# Distance to the site's neighbours and density of states near the Fermi level for a set of point defects in crystals that contain sulfur

Below are calculated values of distance to the site's neighbours and density of states near the Fermi level for 13 point defects in crystals that contain sulfur. The calculations used r2SCAN in VASP 6.6.1.

| crystal | crystal structure | defect | mean distance to neighbours (Å) | DOS within 0.4 eV of the Fermi level (states/eV per atom) |
|---|---|---|---|---|
| Ni3S4 | Fd-3m | Mn-doped, cell of 28 atoms | 2.098 | 0.55 |
| Co3S4 | Fd-3m | 12.5% P | 2.214 | 0.66 |
| CuS | P6_3/mmc | 5.56% As | 2.338 | 0.31 |
| Cu3AsS4 | P-43m | Sn-doped, cell of 32 atoms | 2.435 | 0.37 |
| TiS2 | – | 11.1% Ta, sheet | 2.445 | 0.35 |
| Nb2CS2 | – | 25% P, sheet | 2.540 | 0.32 |
| ZnCuTeS | R3m | 25% Sb | 2.645 | 0.41 |
| Hf2TeSe2S | – | 8.33% Nb, sheet | 2.657 | 0.25 |
| InCuTeS | R3m | Cd-doped, cell of 28 atoms | 2.736 | 0.26 |
| HfSnSe2S2 | – | 25% Cl, sheet | 2.772 | 0.18 |
| TiSnSe2S2 | – | 25% Bi, sheet | 2.803 | 0.25 |
| HfTeS | – | 12.5% Br, sheet | 2.824 | 0.27 |
| Cd3SeS2 | P-3m1 | 25% Bi | 3.151 | 0.11 |

The density of states near the Fermi level is highest for Co3S4 with 12.5% P, with 0.66 states/eV per atom. It is lowest for Cd3SeS2 with 25% Bi, with 0.11 states/eV per atom. Where the distance to the site's neighbours is larger, the density of states near the Fermi level is mostly lower. ZnCuTeS with 25% Sb has a larger distance to the site's neighbours than CuS with 5.56% As, at 2.645 Å against 2.338 Å. Yet its density of states near the Fermi level is higher, at 0.41 states/eV per atom against 0.31 states/eV per atom. The mean density of states near the Fermi level is 0.20 states/eV per atom for the 4 crystals that contain selenium. It is 0.39 states/eV per atom for the remaining ones.